# The minimum direct gap and ionisation energy of films with (11-20) faces

Using VASP with r2SCAN, the minimum direct gap and ionisation energy were calculated for 11 films with (11-20) faces, and the results are gathered in the table.

```
crystal            crystal structure             film  minimum direct gap (eV)  ionisation energy (eV)
SiC2(11-20)                     P3m1            5.9 Å                      0.7                     5.2
Al2GaAsP2(11-20)                P3m1            5.9 Å                      0.8                     5.7
Ge4SnTe4Se(11-20)                R3m            8.4 Å                      1.0                     4.9
MgS2(11-20)                     R-3m           10.0 Å                      1.6                     5.2
Si2GeSn(11-20)                   R3m  6.2 Å, H-capped                      1.7                     4.9
Al3Ga2Sb4P(11-20)                R3m            4.2 Å                      1.8                     5.4
GaInO3(11-20)                    R3c           10.5 Å                      1.9                     7.2
ZnPbS2(11-20)                    R3m            5.8 Å                      2.2                     5.5
ScInO3(11-20)                    R3c           10.8 Å                      2.5                     6.8
ZnSiO3(11-20)                    R3m            7.8 Å                      3.5                     7.3
Al3GaO6(11-20)                   R-3            7.3 Å                      3.8                     8.1
```

There is a general trend for the ionisation energy to be higher where the minimum direct gap is larger. Si2GeSn(11-20) does not fit this tendency: its minimum direct gap is larger than that of Al2GaAsP2(11-20) (1.7 eV against 0.8 eV), yet its ionisation energy is lower (4.9 eV against 5.7 eV). Likewise, the minimum direct gap of Ge4SnTe4Se(11-20) (1.0 eV) is larger than that of SiC2(11-20) (0.7 eV), even though the ionisation energy of Ge4SnTe4Se(11-20) is lower: 4.9 eV against 5.2 eV. Taken as a group, the 4 crystals that contain oxygen show a mean ionisation energy of 7.3 eV. For the remaining crystals the mean is 5.3 eV.